Shear modulus, volume per atom and transverse speed of sound in a set of crystals of space group Pmmm

For this part of the report we calculated the shear modulus, volume per atom and transverse speed of sound of 17 crystals of space group Pmmm using MACE-MPA-0 in MACE, and the results are collected in the table.

```
crystal	shear modulus (GPa)	volume per atom (Å³)	transverse speed of sound (km/s)
Sn2Pb2Te3Se	20.50	32.9	1.707
CoCu2Ag	31.42	13.3	1.851
MnCu3	46.29	12.6	2.393
FeCo2Pt	73.55	12.6	2.460
Ni7Cu4PdSn4	58.51	13.7	2.486
NbAlCoPt	68.98	14.4	2.530
Ni2CuIr	87.96	12.2	2.631
Fe3Ni5Pt4	91.81	13.0	2.634
Fe2CoNi2Pt3	99.59	13.2	2.695
TiMnGa2	57.45	14.8	2.904
FeNi2Re	106.10	12.1	2.938
Ni2RuMo	99.34	12.9	3.135
Zr2HfSiO8	64.55	11.9	3.280
Hf4TiSiGeSnO16	100.47	11.4	3.665
Zr3NbO8	89.36	11.2	3.823
ZrHfTi2N4	131.26	10.9	4.053
Ti3NbN4	142.05	9.9	4.806
```

- Most of the time, the crystals whose volume per atom is larger are the ones whose transverse speed of sound is lower.
- TiMnGa2 and MnCu3 depart from this pattern. The volume per atom is larger for TiMnGa2 (14.8 Å³) than for MnCu3 (12.6 Å³), yet the transverse speed of sound of TiMnGa2, at 2.904 km/s, is higher than the 2.393 km/s found for MnCu3.
- The same thing happens with Fe2CoNi2Pt3 and FeCo2Pt. Even though Fe2CoNi2Pt3 has the larger volume per atom, at 13.2 Å³ versus 12.6 Å³, its transverse speed of sound is higher: 2.695 km/s for Fe2CoNi2Pt3 and 2.460 km/s for FeCo2Pt.
- The volume per atom ranges from 9.9 Å³ for Ti3NbN4 up to 32.9 Å³ for Sn2Pb2Te3Se.
- On average, the volume per atom is 19.3 Å³ for the 3 crystals that contain tin and 12.5 Å³ for the rest.